## Calculated band gap, ionisation energy and maximum atomic spin moment for single layers

The table lists band gap, ionisation energy and maximum atomic spin moment for 11 single layers, calculated with r2SCAN in the unnamed code.

```json
[
  {"crystal": "MgMnZn2Cl8", "band gap (eV)": 3.25, "ionisation energy (eV)": 6.9, "max. spin moment of an atom (μB)": 4.439},
  {"crystal": "MgMnBr4", "band gap (eV)": 2.95, "ionisation energy (eV)": 6.6, "max. spin moment of an atom (μB)": 4.516},
  {"crystal": "MnZnCl4", "band gap (eV)": 2.95, "ionisation energy (eV)": 6.9, "max. spin moment of an atom (μB)": 4.444},
  {"crystal": "NiBr2", "band gap (eV)": 1.85, "ionisation energy (eV)": 6.7, "max. spin moment of an atom (μB)": 1.542},
  {"crystal": "CoBr2", "band gap (eV)": 1.53, "ionisation energy (eV)": 6.7, "max. spin moment of an atom (μB)": 2.591},
  {"crystal": "Cr2BrClO2", "band gap (eV)": 1.53, "ionisation energy (eV)": 6.2, "max. spin moment of an atom (μB)": 2.448},
  {"crystal": "MnPS3", "band gap (eV)": 0.93, "ionisation energy (eV)": 5.8, "max. spin moment of an atom (μB)": 4.402},
  {"crystal": "CrIO", "band gap (eV)": 0.90, "ionisation energy (eV)": 5.3, "max. spin moment of an atom (μB)": 2.477},
  {"crystal": "MgTiP2S6", "band gap (eV)": 0.64, "ionisation energy (eV)": 4.8, "max. spin moment of an atom (μB)": 1.359},
  {"crystal": "TiCl3", "band gap (eV)": 0.62, "ionisation energy (eV)": 5.8, "max. spin moment of an atom (μB)": 0.813},
  {"crystal": "VClO", "band gap (eV)": 0.24, "ionisation energy (eV)": 5.8, "max. spin moment of an atom (μB)": 1.529}
]
```

The ionisation energy and the band gap tend to increase together across the table. TiCl3 and CrIO go against this: TiCl3 has the higher ionisation energy (5.8 eV against 5.3 eV), yet its band gap is smaller, 0.62 eV against 0.90 eV. VClO and MgTiP2S6 also go against the tendency. The ionisation energy of VClO is higher, 5.8 eV compared with 4.8 eV, while the band gap of VClO is smaller, 0.24 eV compared with 0.64 eV for MgTiP2S6. The 4 crystals that contain bromine have a mean ionisation energy of 6.5 eV, the others one of 5.9 eV.